This table covers 12 films that contain gallium. The columns give ionisation energy, minimum direct gap and electron affinity, calculated with PBEsol in GPAW. The crystal structures were relaxed beforehand with PBE, a different method.

| crystal | crystal structure | film | ionisation energy (eV) | minimum direct gap (eV) | electron affinity (eV) |
|---|---|---|---|---|---|
| AlGa3AsP3(010) | Cm | 9.8 Å | 5.292 | 1.32 | 4.34 |
| GaN(10-10) | – | 11 Å, Ga at the surface | 5.754 | 1.57 | 4.25 |
| Al2Ga2AsN3(010) | Cm | 5.1 Å | 5.269 | 1.12 | 4.15 |
| GaIn2N3(100) | Cmc2_1 | 5.2 Å | 4.979 | 0.21 | 4.77 |
| Ga2SbP(100) | Pmn2_1 | 6.2 Å | 5.266 | 0.94 | 4.63 |
| AlGa4P5(100) | Imm2 | 3.9 Å | 5.742 | 1.98 | 3.77 |
| GaP(11-20) | wurtzite | 3.9 Å | 5.831 | 2.04 | 3.87 |
| AlGaCu2O4(11-20) | P-3m1 | 4.4 Å | 4.708 | 0.82 | 3.90 |
| GaInAs2(11-20) | P3m1 | 4.2 Å | 5.468 | 1.74 | 3.73 |
| GaInP2(11-20) | R3m | 6.1 Å | 5.362 | 0.75 | 4.79 |
| AlGaIn2P4(11-20) | P3m1 | 6.1 Å | 5.554 | 1.19 | 4.38 |
| Al5GaAs6(10-10) | P31m | 6.1 Å | 5.459 | 1.27 | 4.57 |

A larger minimum direct gap mostly goes with a smaller electron affinity. Al5GaAs6(10-10) and AlGaCu2O4(11-20) break the trend. The minimum direct gap is larger for Al5GaAs6(10-10) (1.27 eV) than for AlGaCu2O4(11-20) (0.82 eV). The electron affinity is larger for Al5GaAs6(10-10) (4.57 eV) than for AlGaCu2O4(11-20) (3.90 eV). The electron affinity is largest for GaInP2(11-20) (4.79 eV) and smallest for GaInAs2(11-20) (3.73 eV).